Here you find 12 crystals of space group P-3m1 with their volume per atom, Fermi velocity and density of states near the Fermi level, all calculated with PBE using VASP.

| crystal | volume per atom (Å³) | mean Fermi velocity (×10⁵ m/s) | DOS within 0.2 eV of the Fermi level (states/eV per atom) |
|---|---|---|---|
| PdPt2 | 15.461 | 3.3 | 1.90 |
| RuRe | 14.361 | 5.5 | 0.79 |
| VMnAs2 | 15.833 | 2.6 | 0.74 |
| VWN2 | 9.505 | 4.8 | 0.51 |
| In2CuAu | 21.320 | 9.6 | 0.46 |
| TaVN2 | 9.891 | 2.8 | 0.44 |
| ZnNiSb2 | 20.269 | 5.9 | 0.41 |
| CrAuTe2 | 23.907 | 5.2 | 0.35 |
| LiZnSn2 | 22.749 | 8.8 | 0.35 |
| HfNbC2 | 12.617 | 5.2 | 0.34 |
| ZrAlN2 | 10.623 | 6.9 | 0.25 |
| AlWN2 | 9.361 | 7.2 | 0.24 |

The largest volume per atom in the table belongs to CrAuTe2 (23.907 Å³), the smallest to AlWN2 (9.361 Å³). Sorting the table by volume per atom does not bring the Fermi velocity values into any recognizable order. A mean volume per atom of 9.845 Å³ holds for the 4 crystals that contain nitrogen, and one of 18.315 Å³ for all others.